**Computed bulk modulus, Debye temperature and volume per atom for crystals that contain lutetium**

What follows is a table of 17 crystals that contain lutetium with their bulk modulus, Debye temperature and volume per atom, each value calculated with MACE-MPA-0+D3(BJ) in MACE 0.3.16.

```
crystal     structure  bulk modulus (GPa)  elastic Debye temperature (K)  volume per atom (Å³)
Lu2GaInSe6      P-6m2                  61                         159.05                  26.3
LuYTa2O8           P2                 136                         390.60                  12.1
LuAl3O6            R3                 199                         647.11                   9.6
LuAl2GaO6          R3                 200                         587.95                   9.9
LuGa3O6            Cm                 138                         424.39                  11.8
LuNbSi2O8       I-4m2                 211                         608.25                  11.0
Lu3NbO7          Cmmm                 173                         464.06                  12.8
Lu3YO6             R3                 157                         412.52                  13.6
Lu2GaInO6       P-6m2                 163                         405.76                  12.8
LuYAl2O6         Imm2                 188                         554.10                  10.0
Lu2ScAlO6       P-6m2                 171                         479.12                  12.1
LuTaO4           Immm                 192                         429.53                  12.8
LuYO3          P2_1/m                 160                         365.29                  13.0
Lu2O3            R-3c                 165                         402.08                  13.3
LuScO3            R32                 168                         485.38                  12.5
LuV2BiO8          I-4                 146                         403.07                  12.2
Lu2ScGaO6       P-6m2                 166                         454.45                  12.4
```

Of all the crystals in the table, LuAl3O6 has the highest Debye temperature, at 647.11 K, while Lu2GaInSe6 has the lowest, at 159.05 K. The bulk modulus follows the Debye temperature fairly well, in the sense that crystals whose Debye temperature is higher mostly have a higher bulk modulus too.

LuGa3O6 and Lu2O3 go against the trend. With a Debye temperature of 424.39 K, LuGa3O6 lies above Lu2O3 at 402.08 K, while its bulk modulus is lower, at 138 GPa against 165 GPa. The 4 crystals that contain aluminium have a mean Debye temperature of 567.07 K, while the others average 415.73 K.